### Results for crystals that contain fluorine: minimum direct gaps

For 10 crystals that contain fluorine, the table gives the minimum direct gaps as calculated with LDA in Elk. All structures used here had first been relaxed with PBEsol. Only the mean atomic mass comes from the formula. It is not an outcome of the calculations.

```
crystal                    mean atomic mass (u)  minimum direct gap (eV)
MgF2 (fluorite)                           20.77                      6.8
Li2ZrF6 (P-31m)                           24.34                      6.9
CaF2 (fluorite)                           26.02                      7.3
YF3 (ReO3 type)                           36.48                      7.5
ZrNF (half-Heusler)                       41.41                      3.7
SrF2 (fluorite)                           41.87                      6.8
SnNF (half-Heusler)                       50.57                      0.3
BaHF (half-Heusler)                       52.45                      3.5
RbBr2F (P4/mmm)                           66.07                      1.5
CsHgF3 (cubic perovskite)                 78.10                      2.5
```

In most cases, where the mean atomic mass is higher, the minimum direct gap is smaller. The tendency does not hold for YF3 and MgF2. Although YF3 has a higher mean atomic mass (36.48 u, compared with 20.77 u), its minimum direct gap is larger: 7.5 eV against 6.8 eV. For MgF2 6.8 eV, CaF2 7.3 eV, SrF2 6.8 eV, the minimum direct gap does not move steadily up or down as the changing element descends the group. With 7.5 eV, YF3 has the largest minimum direct gap of all, while the minimum direct gap of SnNF, 0.3 eV, is the smallest in the table.